**Table of net spin moment per atom and band gap for crystals with the cubic perovskite structure**

For 8 crystals with the cubic perovskite structure, r2SCAN calculations in GPAW yield the net spin moment per atom and band gap shown in the table.

```
crystal  net moment per atom (μB)  band gap (eV)
RbMnF3                       0.00           3.53
CsNiF3                       0.00           3.17
RbNiF3                       0.00           3.16
CrPbO3                       0.40           0.00
SrRuO3                       0.43           0.00
BaRuO3                       0.46           0.00
LaCrO3                       0.60           1.30
LaMnO3                       0.80           0.00
```

In general, where the band gap is larger, the net spin moment per atom is smaller. The trend fails for LaCrO3 against CrPbO3: LaCrO3 leads in band gap (1.30 eV against 0.00 eV), but its net spin moment per atom is larger (0.60 μB against 0.40 μB). For the 5 crystals that contain oxygen, the band gap averages 0.26 eV. The rest average 3.29 eV.